The table lists the maximum atomic spin moment, maximum shift of a host atom, defect formation energy and outward shift of the neighbours of 8 point defects in crystals that contain tin, calculated with PBEsol in VASP.

| crystal | crystal structure | defect | max. spin moment of an atom (μB) | max. shift of a host atom (Å) | defect formation energy (eV) | mean outward shift of neighbours (Å) |
|---|---|---|---|---|---|---|
| SnSiO4 | Cmmm | Si vacancy, +1.5% biaxial strain in the (010) plane, cell of 23 atoms | 0.5 | 0.4 | 13.006 | 0.3 |
| GeSn3O8 | Pmmm | Sn vacancy (site 2 of 3), cell of 23 atoms | 0.5 | 0.0 | 12.134 | 0.0 |
| GeSnO4 | Cmmm | Sn vacancy, cell of 23 atoms | 0.6 | 0.2 | 11.092 | 0.0 |
| SiGe2SnO8 | P2 | Ge vacancy (site 2 of 2), cell of 23 atoms | 0.5 | 0.2 | 11.087 | 0.1 |
| SiSn3C4 | P-43m | Si vacancy, cell of 31 atoms | 0.2 | 0.4 | 8.348 | 0.4 |
| K2SnO3 | Pnma | Sn vacancy, cell of 23 atoms | 0.4 | 1.7 | 7.997 | 0.5 |
| Mg4Si3SnN8 | P-4 | N vacancy (next to 1 Si), cell of 31 atoms | 0.2 | 0.3 | 3.521 | 0.1 |
| Fe3Sn | Fm-3m | Sn vacancy, cell of 31 atoms | 2.6 | 0.9 | 0.769 | -0.5 |

Averaged over the 4 crystals that contain silicon, the maximum atomic spin moment is 0.3 μB, compared with 1.0 μB for the rest. In general, the maximum atomic spin moment falls as the outward shift of the neighbours rises, although not in every case. Counter to this tendency, the maximum atomic spin moment of the Si vacancy in SnSiO4 (0.5 μB) is larger than that of the N vacancy in Mg4Si3SnN8 (0.2 μB), even though the outward shift of the neighbours of the Si vacancy in SnSiO4 is larger (0.3 Å vs 0.1 Å).

Defect energies here are for neutral defects, with the pure elements as the reference for added or removed atoms.